Calculated density and volume per atom for crystals of space group P4/mmm

We run PET-OMat-S calculations in UPET on 8 crystals of space group P4/mmm and collect their density and volume per atom in the table below. The mean atomic mass in the table doesn't come from the calculations. We get it straight from the formula.

| crystal | mean atomic mass (u) | density (g/cm³) | volume per atom (Å³) |
|---|---|---|---|
| AgIr | 150 | 15.52 | 16.06 |
| AuPd | 152 | 15.22 | 16.55 |
| TaMo3 | 117 | 11.93 | 16.32 |
| Hg2TeSe | 152 | 9.37 | 26.94 |
| TiVPb2O6 | 61 | 8.17 | 12.38 |
| Fe3Ni | 57 | 8.13 | 11.56 |
| Mn2TeSe | 79 | 5.89 | 22.29 |
| Sr2NbSnO6 | 48 | 5.75 | 13.95 |

Volume per atom and mean atomic mass tend to move together here: a larger volume per atom usually comes with a higher mean atomic mass. Take Mn2TeSe and AgIr. The volume per atom of Mn2TeSe is larger, 22.29 Å³ against 16.06 Å³, but its mean atomic mass, 79 u, is lower than that of AgIr, 150 u. If we scan the volume per atom column, Hg2TeSe comes out on top and Fe3Ni ends up at the bottom.